In this section I turn to 8 crystals that contain bromine. Their band gap and formation energy, as listed below, come from calculations with PBE that I carried out in Quantum ESPRESSO. The mean atomic mass is derived from the formula of each crystal and not from the calculations.

```
crystal            band gap (eV)  formation energy (eV/atom)  mean atomic mass (u)
Cs3BrCl2 (P-6m2)            4.37                     −1.9458                 91.59
KBr (CsCl type)             3.91                     −1.7698                 59.50
ScAlBr4Cl2 (P-1)            2.14                     −1.5146                 57.81
K2GeBr6 (Fm-3m)             0.62                     −1.1613                 70.03
Tl4Br3Cl (Cmmm)             2.02                     −0.9326                136.59
Mg6AsP2Br3 (R32)            0.66                     −0.7654                 43.53
Tl12Br8NF (P4/m)            1.05                     −0.7347                142.04
MoTeBr2N2 (P-6m2)           0.00                      0.2964                 68.56
```

A higher formation energy goes, in most cases, with a smaller band gap. I note an exception in Tl12Br8NF and K2GeBr6. Although Tl12Br8NF has a higher formation energy (−0.7347 eV/atom) than K2GeBr6 (−1.1613 eV/atom), its band gap of 1.05 eV is larger than the 0.62 eV found for K2GeBr6.